The band gap, effective hole mass and mean nearest-neighbour distance shown in the table for 12 crystals of space group Cm are not measured but computed, using r2SCAN as implemented in VASP 6.6.1.

| crystal | band gap (eV) | hole mass (mₑ) | mean nearest-neighbour distance (Å) |
|---|---|---|---|
| Tl3AsSeS2 | 1.3 | 0.7 | 2.6094 |
| Ta2O5 | 3.5 | 2.2 | 1.9391 |
| Al8AsP7 | 1.8 | 0.4 | 2.3727 |
| HfGeSn2N4 | 1.5 | 0.5 | 1.9841 |
| In5As2P3 | 0.6 | 0.1 | 2.5747 |
| CdHgS2 | 0.6 | 0.2 | 2.5533 |
| Al4In2SbAs3P2 | 1.2 | 0.2 | 2.4522 |
| Sc2Ge2Te3S2 | 0.9 | 0.4 | 2.6205 |
| Sc5InN6 | 1.5 | 0.5 | 2.1483 |
| Nb2O5 | 3.0 | 2.0 | 1.9162 |
| Ga3AsP2 | 1.5 | 0.2 | 2.3742 |
| Cd2PbTe2Se | 1.4 | 0.5 | 2.7734 |

A mean band gap of 0.9 eV is found for the 3 crystals that contain sulfur, against 1.8 eV for all the rest. On the whole, the band gap and the mean nearest-neighbour distance move in opposite directions: where the band gap is larger, the mean nearest-neighbour distance is mostly smaller, with some exceptions. Cd2PbTe2Se and CdHgS2 run against this tendency. Cd2PbTe2Se has the larger band gap (1.4 eV against 0.6 eV), while its mean nearest-neighbour distance of 2.7734 Å is larger than the 2.5533 Å of CdHgS2.